Calculated change in volume per atom, substitution energy, distance to the site's neighbours and maximum gap near the Fermi level of vanadium-doped crystals

Calculations with PBE+D3(BJ) in the unnamed plane-wave code yield the change in volume per atom, substitution energy, distance to the site's neighbours and maximum gap near the Fermi level of the 9 vanadium-doped crystals in the table.

\begin{tabular}{lrrrrrr}
\hline
crystal & crystal structure & defect & change in volume (\%) & substitution energy (eV) & mean distance to neighbours (Å) & max. gap near the Fermi level (eV) \\
\hline
AsPO4 & Pnma & V-doped, cell of 48 atoms & 1.342 & -0.221 & 1.7196 & 3.16 \\
HfTiCl8 & P2 & V-doped, cell of 40 atoms & -0.466 & 2.365 & 2.3410 & 1.22 \\
W3MoS8 & Imm2 & V-doped, cell of 24 atoms & -1.165 & -0.098 & 2.3469 & 0.72 \\
W2SeS3 & P3m1 & V-doped, +1\% biaxial strain in the (0001) plane, cell of 24 atoms & -1.278 & -0.227 & 2.3674 & 0.63 \\
W2Se3S & P3m1 & V-doped, cell of 24 atoms & -0.827 & -0.288 & 2.4244 & 0.63 \\
W2Mo2SeS7 & Cm & V-doped, cell of 24 atoms & -1.216 & -0.159 & 2.3547 & 0.58 \\
MoSeS & P-6m2 & V-doped, cell of 24 atoms & -1.049 & -0.066 & 2.3604 & 0.56 \\
WTeSe & Cm & V-doped, cell of 24 atoms & -0.320 & -0.401 & 2.6287 & 0.52 \\
W4Te3S5 & Cm & V-doped, cell of 24 atoms & -0.940 & -0.373 & 2.4216 & 0.51 \\
\hline
\end{tabular}

On the whole, the distance to the site's neighbours falls as the substitution energy rises, though not in every case. An exception is V-doped MoSeS: its substitution energy is higher than that of V-doped AsPO4 (−0.066 eV against −0.221 eV), yet its distance to the site's neighbours is larger (2.3604 Å against 1.7196 Å).

The 6 crystals that contain tungsten have a mean substitution energy of −0.258 eV, the others one of 0.693 eV. In the table, the highest substitution energy belongs to V-doped HfTiCl8 (2.365 eV) and the lowest substitution energy to V-doped WTeSe (−0.401 eV).